Elastic constant C12 and volume per atom of crystals that contain cadmium

Below, the table shows the elastic constant C12 and volume per atom of 16 crystals that contain cadmium, as we calculate them with PBEsol in VASP.

| crystal | structure | C12 (GPa) | volume per atom (Å³) |
|---|---|---|---|
| ZnCdO2 | I4_1/amd | 112.89 | 11.5 |
| CdBi2O6 | P-31m | 117.46 | 14.1 |
| LiCd2Pt | Heusler | 95.87 | 16.8 |
| Cd3SiO | Pm-3m | 67.58 | 18.6 |
| Cd6SeS5 | P-3m1 | 57.84 | 20.2 |
| MgCdSnS3 | P3m1 | 49.37 | 20.4 |
| Mg4CdS5 | I-4m2 | 35.72 | 23.0 |
| Cd3Hg3SeS5 | P3m1 | 51.47 | 25.7 |
| Cd3Se2S | I-4m2 | 34.88 | 27.0 |
| Cd4Se3S | P3m1 | 46.20 | 27.4 |
| HgCdSe2 | P6_3mc | 45.41 | 28.7 |
| CsCdP | P4/nmm | 11.73 | 28.7 |
| Cd3HgTeSe3 | P3m1 | 42.44 | 29.8 |
| ZnCdTe2 | R3m | 31.78 | 31.0 |
| GaInCdTe4 | I-4 | 23.41 | 32.6 |
| CdAg2SnTe4 | I-42m | 39.34 | 32.8 |

Of all the crystals here, CdAg2SnTe4 shows the largest volume per atom, at 32.8 Å³, while ZnCdO2 shows the smallest volume per atom, at 11.5 Å³. Most crystals follow one pattern here: the larger the volume per atom, the lower the elastic constant C12. The trend breaks for CdAg2SnTe4 and CsCdP. Although the volume per atom of CdAg2SnTe4 is larger (32.8 Å³, compared with 28.7 Å³ for CsCdP), the elastic constant C12 of CdAg2SnTe4 is higher (39.34 GPa, compared with 11.73 GPa). We find a further exception in Cd4Se3S and Mg4CdS5. Although Cd4Se3S has the larger volume per atom (27.4 Å³ for Cd4Se3S, 23.0 Å³ for Mg4CdS5), its elastic constant C12 of 46.20 GPa is higher than the 35.72 GPa of Mg4CdS5. Averaged over the 3 crystals that contain oxygen, the volume per atom is 14.7 Å³. For the remaining crystals, the mean is 26.5 Å³.